The formation energy, volume per atom and density listed here for 9 crystals of space group R-3 that contain gold are calculated values. We obtained them with PBEsol in the unnamed code. The mean atomic mass in the table is not a result of the calculations. It follows directly from the formula.

| crystal | formation energy (eV/atom) | volume per atom (Å³) | density (g/cm³) | mean atomic mass (u) |
|---|---|---|---|---|
| Y3Au4 | -0.88 | 21.665 | 11.547 | 151 |
| La3Au4 | -0.80 | 24.662 | 11.587 | 172 |
| Zr3Au4 | -0.55 | 19.085 | 13.195 | 152 |
| Hf3Au4 | -0.49 | 18.733 | 16.758 | 189 |
| Ni5AuSn6 | -0.29 | 17.620 | 9.445 | 100 |
| NiAu5Sn6 | -0.21 | 21.496 | 11.303 | 146 |
| CuAu5Sn6 | -0.18 | 21.878 | 11.136 | 147 |
| CuAg3Au2Sn6 | -0.09 | 21.863 | 9.452 | 124 |
| CuAg4AuSn6 | -0.04 | 21.766 | 8.928 | 117 |

- Across the table, a higher formation energy tends to go with a lower density.
- Hf3Au4 and Y3Au4 are an example where the tendency fails: the formation energy of Hf3Au4 is higher (-0.49 eV/atom against -0.88 eV/atom), and still its density, 16.758 g/cm³, is higher than the 11.547 g/cm³ found for Y3Au4.
- If you separate the 5 crystals that contain tin from the others, their mean formation energy is -0.16 eV/atom, against -0.68 eV/atom for the remainder.
- The highest formation energy here is that of CuAg4AuSn6, -0.04 eV/atom, and the lowest is that of Y3Au4, -0.88 eV/atom.